Distance to the site's neighbours and change in volume per atom for a set of point defects in crystals that contain tellurium

The table below holds the distance to the site's neighbours and change in volume per atom for 12 point defects in crystals that contain tellurium. All values are computed with r2SCAN in the unnamed code.

| crystal | crystal structure | defect | mean distance to neighbours (Å) | change in volume (%) |
|---|---|---|---|---|
| Ga2TeS2 | I4_1md | P-doped, cell of 30 atoms | 2.335 | 0.357 |
| CdPb4Te5 | I4/m | I-doped, cell of 40 atoms | 3.397 | 0.630 |
| Zn3CdHg4Te8 | R3m | Au-doped, cell of 48 atoms | 2.711 | −0.832 |
| PdTe2 | CdI2 type | 5.56% I | 2.820 | 0.822 |
| Zn3TeO6 | R3 | 16.7% Fe | 2.070 | 1.175 |
| PbTe | rock salt | 12.5% Re | 2.815 | −5.125 |
| HgTe | zinc blende | B-doped, cell of 32 atoms | 2.342 | −2.913 |
| ReMoTe2S2 | Imm2 | 6.25% Sb | 2.662 | 0.632 |
| Pb3TeSeS | P3m1 | Al-doped, cell of 24 atoms | 2.866 | −1.016 |
| Ag2SiTe3 | Cmc2_1 | Au-doped, cell of 36 atoms | 2.750 | −0.325 |
| SnTe | rock salt | Pb-doped, cell of 32 atoms | 3.228 | 0.513 |
| MgAg2SnTe4 | I-42m | In-doped, cell of 40 atoms | 2.847 | 0.820 |

The distance to the site's neighbours and the change in volume per atom do not follow each other in any clear way here. The distance to the site's neighbours ranges from 2.070 Å for Zn3TeO6 with 16.7% Fe up to 3.397 Å for I-doped CdPb4Te5. The 3 crystals that contain lead have a mean distance to the site's neighbours of 3.026 Å, the others one of 2.641 Å. The distance to the site's neighbours hardly differs between PbTe with 12.5% Re and Al-doped Pb3TeSeS, at 2.815 Å and 2.866 Å, yet the change in volume per atom is −5.125 % for PbTe with 12.5% Re and −1.016 % for Al-doped Pb3TeSeS.